This table summarises the ionisation energy and mean nearest-neighbour distance of 15 films with (010) faces that contain oxygen. Each value comes from a PBEsol calculation run in Quantum ESPRESSO.

```
crystal         crystal structure    film  ionisation energy (eV)  mean nearest-neighbour distance (Å)
Ca3MnO4(010)                 C2/m   6.6 Å                     2.3                               2.1075
Sr2CuO3(010)                 Immm   7.8 Å                     3.6                               2.0814
La2S2O(010)                  Pnma   4.1 Å                     5.2                               2.4733
Al4CO4(010)                Cmc2_1   8.6 Å                     5.6                               1.7653
MgZn2CdO4(010)               Amm2   7.9 Å                     5.6                               1.9083
Y2Si2O7(010)               P2_1/c   5.4 Å                     6.2                               1.7318
LaBO3(010)                   Pnma   5.1 Å                     6.3                               1.5519
TaVO5(010)                 P2_1/m   9.3 Å                     6.4                               1.7909
HfMoO5(010)                    Cm   7.7 Å                     7.1                               1.8516
HfO2(010)                  Pca2_1  15.0 Å                     7.1                               2.0574
MgHf2O5(010)                 Cmcm  10.3 Å                     7.1                               1.9775
ZrTiO4(010)                P2_1/m   7.2 Å                     7.1                               1.8954
GeSnO4(010)                  Cmmm   9.8 Å                     7.2                               1.9340
ZrHfO4(010)                    Pc   5.0 Å                     7.2                               1.9995
SiGeO4(010)                  Cmmm  12.3 Å                     7.8                               1.7966
```

There is no obvious connection between the mean nearest-neighbour distance and the ionisation energy of these crystals.